## Maximum zone-centre phonon frequency without LO shift, estimated Vickers hardness and transverse speed of sound for a set of crystals that contain tin

For 10 crystals that contain tin, the maximum zone-centre phonon frequency without LO shift, estimated Vickers hardness and transverse speed of sound were calculated with PBEsol, using the unnamed plane-wave code, and are collected in the table below. Note on the mass column: these values follow from the formulas and are not calculated results.

| crystal | structure | mean atomic mass (u) | max. phonon at Γ, no LO shift (cm⁻¹) | estimated Vickers hardness (GPa) | transverse speed of sound (km/s) |
|---|---|---|---|---|---|
| Si3Ge3Sn2 | P3m1 | 67.4 | 440.7 | 5.70 | 2.9 |
| Si3Sn5 | P-43m | 84.7 | 325.6 | 4.75 | 2.5 |
| Si14GeSn | P-42m | 36.5 | 492.2 | 8.53 | 4.4 |
| Si7Sn5 | P3m1 | 65.8 | 447.7 | 5.00 | 2.8 |
| GeSn2N4 | P2_1/m | 52.3 | 833.7 | 6.20 | 2.7 |
| Si14SnC | P-42m | 32.7 | 616.1 | 8.63 | 4.5 |
| Si3Ge2SnN8 | Pm | 32.9 | 989.1 | 11.61 | 4.1 |
| Si4Sn | C2/m | 46.2 | 487.9 | 7.50 | 3.8 |
| Sn5C3 | P-43m | 78.7 | 474.7 | 5.28 | 2.3 |
| Ge11Sn3 | R3m | 82.5 | 273.0 | 5.44 | 2.6 |

On the whole, the mean atomic mass and the estimated Vickers hardness move in opposite directions: where the mean atomic mass is higher, the estimated Vickers hardness is mostly lower. The trend does not hold for Ge11Sn3 and Si7Sn5. Although Ge11Sn3 has the higher mean atomic mass, 82.5 u compared with 65.8 u, its estimated Vickers hardness of 5.44 GPa is higher than that of Si7Sn5, 5.00 GPa.

Although Si14SnC and Si3Ge2SnN8 are nearly equal in mean atomic mass, 32.7 u against 32.9 u, they differ clearly in estimated Vickers hardness, 8.63 GPa against 11.61 GPa. Of the crystals in the table, Si3Ge2SnN8 has the highest estimated Vickers hardness (11.61 GPa) and Si3Sn5 has the lowest estimated Vickers hardness (4.75 GPa).